Calculated work function and mean nearest-neighbour distance of films with (001) faces that contain carbon

The following table contains the calculated work function and mean nearest-neighbour distance for 10 films with (001) faces that contain carbon. All values were obtained with PBE in the unnamed plane-wave code.

| crystal | crystal structure | film | work function (eV) | mean nearest-neighbour distance (Å) |
|---|---|---|---|---|
| Hf2TiCN2(001) | I4/mmm | 13.7 Å | 2.396 | 2.1929 |
| Nb3Mo2C5(001) | – | 11 Å, Mo at the surface | 4.271 | 2.1637 |
| Ti2Nb3C5(001) | – | 11 Å, Ti at the surface | 3.919 | 2.1488 |
| NbC(001) | rock salt | 4.5 Å | 3.376 | 2.1393 |
| Ti6CN5(001) | Cmmm | 19.2 Å | 2.937 | 2.0951 |
| HfC(001) | rock salt | 11.6 Å | 4.116 | 2.2803 |
| HfTa2C3(001) | Immm | 14.4 Å | 4.194 | 2.2218 |
| Hf2Nb3C5(001) | – | 11 Å, Hf at the surface | 3.292 | 2.2078 |
| Ta2C(001) | Fd-3m | 6.6 Å | 4.103 | 2.1580 |
| TiC(001) | rock salt | 17.2 Å | 4.523 | 2.1323 |

The mean nearest-neighbour distance ranged from 2.0951 Å for Ti6CN5(001) to 2.2803 Å for HfC(001). The data gave no indication that the work function and the mean nearest-neighbour distance were related.